Density, formation energy and volume per atom of crystals that contain scandium

For 9 crystals that contain scandium, the density, formation energy and volume per atom given here were calculated with SevenNet-l3i5+D3(BJ), using SevenNet 0.13.0.

| crystal | structure | density (g/cm³) | formation energy (eV/atom) | volume per atom (Å³) |
|---|---|---|---|---|
| ScAgS2 | R3m | 4.4 | −1.33 | 20.3 |
| Sc3AlInN5 | Cm | 5.2 | −1.45 | 11.0 |
| ScVCl8 | P2 | 2.6 | −1.49 | 24.4 |
| LiScSe2 | I4_1/amd | 4.4 | −1.64 | 19.6 |
| NaScSn2O6 | P4/mmm | 5.2 | −1.87 | 12.8 |
| ScAgO2 | R-3m | 5.5 | −2.32 | 13.8 |
| Sc2TaNbGe4O16 | C2 | 6.2 | −2.39 | 10.2 |
| Sc2ZrGeO7 | Cmc2_1 | 4.6 | −2.83 | 11.9 |
| BaScIO2 | Cmcm | 4.7 | −2.84 | 24.1 |

The density and the volume per atom tend to move in opposite directions: a higher density usually comes with a smaller volume per atom. Not every pair follows the pattern. For ScAgO2 and Sc2ZrGeO7, the densities are 5.5 g/cm³ and 4.6 g/cm³, so ScAgO2 has the higher density, yet the volumes per atom are 13.8 Å³ and 11.9 Å³, and the volume per atom of ScAgO2 is the larger one. The atoms of ScAgO2 are heavier on average than those of Sc2ZrGeO7 (46 u against 33 u). Because density is mean atomic mass over volume per atom, this explains why ScAgO2 is denser despite its larger volume per atom. Among these crystals, ScVCl8 has the largest volume per atom, at 24.4 Å³, and Sc2TaNbGe4O16 the smallest, at 10.2 Å³.